Results for crystals that contain germanium: transverse speed of sound, elastic constant C44, shear modulus and refractive index

For 14 crystals that contain germanium, the transverse speed of sound, elastic constant C44, shear modulus and refractive index were calculated with PBE using VASP, and the results are given below.

<table>
<tr><th>crystal</th><th>structure</th><th>transverse speed of sound (km/s)</th><th>C44 (GPa)</th><th>shear modulus (GPa)</th><th>long-wavelength refractive index</th></tr>
<tr><td>Si5GeSnC5</td><td>R3</td><td>5.47</td><td>100</td><td>126.09</td><td>3.065</td></tr>
<tr><td>ZrHfGe2O6</td><td>P4/mmm</td><td>3.41</td><td>49</td><td>70.94</td><td>2.890</td></tr>
<tr><td>Ge3N4</td><td>Fd-3m</td><td>4.99</td><td>213</td><td>158.08</td><td>2.661</td></tr>
<tr><td>MgTi2GeO6</td><td>R3</td><td>3.01</td><td>36</td><td>38.66</td><td>2.634</td></tr>
<tr><td>MgGeN2</td><td>R-3m</td><td>5.15</td><td>122</td><td>141.63</td><td>2.526</td></tr>
<tr><td>HfTiSiGeO8</td><td>I-4m2</td><td>4.00</td><td>95</td><td>92.17</td><td>2.258</td></tr>
<tr><td>ZnCdGe2O6</td><td>R3</td><td>2.63</td><td>20</td><td>42.94</td><td>2.159</td></tr>
<tr><td>Sr2HfGeO6</td><td>Fm-3m</td><td>3.84</td><td>102</td><td>100.82</td><td>2.075</td></tr>
<tr><td>Mg2HfGeO6</td><td>R3</td><td>3.62</td><td>78</td><td>79.69</td><td>1.978</td></tr>
<tr><td>Mg2GeO4</td><td>P-3m1</td><td>3.91</td><td>61</td><td>59.10</td><td>1.774</td></tr>
<tr><td>GeO2</td><td>P3_221</td><td>2.52</td><td>33</td><td>25.66</td><td>1.768</td></tr>
<tr><td>GeO2</td><td>P3_121</td><td>2.54</td><td>33</td><td>26.07</td><td>1.768</td></tr>
<tr><td>GeO2</td><td>P4_12_12</td><td>2.54</td><td>42</td><td>23.71</td><td>1.703</td></tr>
<tr><td>CsRbGeF6</td><td>F-43m</td><td>1.29</td><td>6</td><td>6.13</td><td>1.406</td></tr>
</table>

Crystals with a higher elastic constant C44 mostly have a higher shear modulus as well, though not without exception. Against this tendency, GeO2 (P4_12_12) combines a higher elastic constant C44 than ZnCdGe2O6 (42 GPa against 20 GPa) with a shear modulus that is lower (23.71 GPa against 42.94 GPa).